Density of states near the Fermi level and defect formation energy across point defects in crystals that contain tungsten

The following table gathers the density of states near the Fermi level and defect formation energy of 7 point defects in crystals that contain tungsten. All values come from calculations with rev-vdW-DF2, carried out in CP2K.

```
crystal      crystal structure                                                       defect  DOS within 0.4 eV of the Fermi level (states/eV per atom)  defect formation energy (eV)
NbW2Si5Ge                   Cm   Ge-on-W antisite (next to 2 Ge and 8 Si), cell of 27 atoms                                                        0.3                         4.067
HfWSe2S2                  P3m1                   Se vacancy (next to 3 W), cell of 23 atoms                                                        0.3                         3.727
NbW3Se7S                  P3m1             W-on-Se antisite (site 7 of 7), cell of 36 atoms                                                        0.3                         4.841
Nb2W2Te3Se5               P3m1  Te-on-Nb antisite (next to 3 Se and 3 Te), cell of 36 atoms                                                        0.4                         3.515
NbWSe4                   P-6m2                   Se vacancy (next to 3 W), cell of 23 atoms                                                        0.5                         3.430
TaWTe4                   P-6m2                   Te vacancy (next to 3 W), cell of 23 atoms                                                        0.5                         2.907
NbWTe3S                   P3m1                                  W vacancy, cell of 23 atoms                                                        0.8                         2.745
```

The table suggests that the defect formation energy generally runs against the density of states near the Fermi level: crystals whose density of states near the Fermi level is higher mostly have a defect formation energy that is lower. Of the crystals in the table, the W-on-Se antisite in NbW3Se7S has the highest defect formation energy, 4.841 eV, and the W vacancy in NbWTe3S the lowest, 2.745 eV. Among the crystals, 3 contain tellurium. Their defect formation energy averages 3.056 eV, and that of the others averages 4.016 eV. The energies listed are those of neutral defects, where atoms are exchanged with the pure elements.